Crystals of space group R3m compared by minimum direct gaps

Below are 10 crystals of space group R3m. Their minimum direct gaps were calculated using PBE as implemented in GPAW. The crystal structures had been relaxed beforehand with rev-vdW-DF2. Note on the columns: the mean atomic mass is taken from the formula, not calculated.

```
crystal  minimum direct gap (eV)  mean atomic mass (u)
BN                          4.67                  12.4
B2SeC                       2.89                  28.2
GaSe                        0.78                  74.3
GeSe                        0.44                  75.8
WS2                         1.88                  82.7
GePbP2                      0.30                  85.4
AgBiNCl                     1.35                  91.6
SnPbSeC                     0.57                 104.2
AuBiNCl                     0.62                 113.9
SnPbTeS                     0.19                 121.4
```

Crystals with a larger minimum direct gap tend to have a lower mean atomic mass. Compare AgBiNCl and GeSe: 1.35 eV against 0.44 eV for the minimum direct gap, but 91.6 u against 75.8 u for the mean atomic mass, so the mean atomic mass of AgBiNCl is higher despite its larger minimum direct gap. Splitting the table, the 3 crystals that contain lead give a mean minimum direct gap of 0.35 eV, the remainder 1.80 eV. Of these crystals, BN has the largest minimum direct gap, at 4.67 eV, whilst SnPbTeS has the smallest minimum direct gap, at 0.19 eV.